Listed here are 7 crystals that contain tellurium with their density, mean nearest-neighbour distance and minimum direct gap, as calculated with rVV10 in the unnamed code.

| crystal | density (g/cm³) | mean nearest-neighbour distance (Å) | minimum direct gap (eV) |
|---|---|---|---|
| As2TeH4C (P2_1/c) | 3.218 | 1.6229 | 1.1 |
| SiTe2 (P2_1/c) | 4.637 | 2.5621 | 0.9 |
| Bi2TeSe2 (R-3m) | 7.326 | 3.0037 | 0.5 |
| Hg2TeO3 (Pma2) | 7.840 | 2.0301 | 2.2 |
| WTeS (R3m) | 8.557 | 2.5621 | 1.4 |
| WTeSe (Cm) | 8.989 | 2.6392 | 0.9 |
| W4Te7Se (P3m1) | 9.116 | 2.7383 | 0.6 |

Where one crystal has a larger minimum direct gap than another, its mean nearest-neighbour distance is usually smaller. The tendency does not hold for Hg2TeO3 and As2TeH4C: with 2.2 eV the minimum direct gap of Hg2TeO3 is larger than the 1.1 eV of As2TeH4C, while the mean nearest-neighbour distance of Hg2TeO3, 2.0301 Å, is larger than that of As2TeH4C, 1.6229 Å. Taking only the 3 crystals that contain selenium, I get a mean minimum direct gap of 0.7 eV. For the rest the mean is 1.4 eV. No crystal here exceeds the minimum direct gap of Hg2TeO3, which is 2.2 eV, and none falls below that of Bi2TeSe2, which is 0.5 eV.